# Point defects in crystals that contain oxygen: maximum atomic spin moment and maximum gap near the Fermi level

For 8 point defects in crystals that contain oxygen we now have maximum atomic spin moment and maximum gap near the Fermi level, calculated at the r2SCAN level in VASP. They are all in the table. The structures used here were relaxed with PBEsol first.

```
crystal    crystal structure                        defect  max. spin moment of an atom (μB)  max. gap near the Fermi level (eV)
Mg2ZrO4                 Imma  Zr vacancy, cell of 27 atoms                               0.7                                 3.1
SiGe2SnO8               Immm  Ge vacancy, cell of 35 atoms                               0.5                                 1.9
Mg2SiGeO6                 R3  Ge vacancy, cell of 39 atoms                               0.5                                 4.0
Ca2GeO4               P2_1/c    Cl-doped, cell of 28 atoms                               0.3                                 1.9
GeNi2O4               spinel    Sb-doped, cell of 28 atoms                               1.6                                 0.3
AlGaCu2O4              P-3m1    Cd-doped, cell of 32 atoms                               0.1                                 1.6
Al3GaO6                   R3    Sn-doped, cell of 40 atoms                               0.3                                 3.9
Li8HfO6                  R-3                       16.7% N                               0.5                                 3.5
```

The maximum gap near the Fermi level runs from 0.3 eV for Sb-doped GeNi2O4 up to 4.0 eV for the Ge vacancy in Mg2SiGeO6. We see no clear connection between maximum atomic spin moment and maximum gap near the Fermi level for these crystals.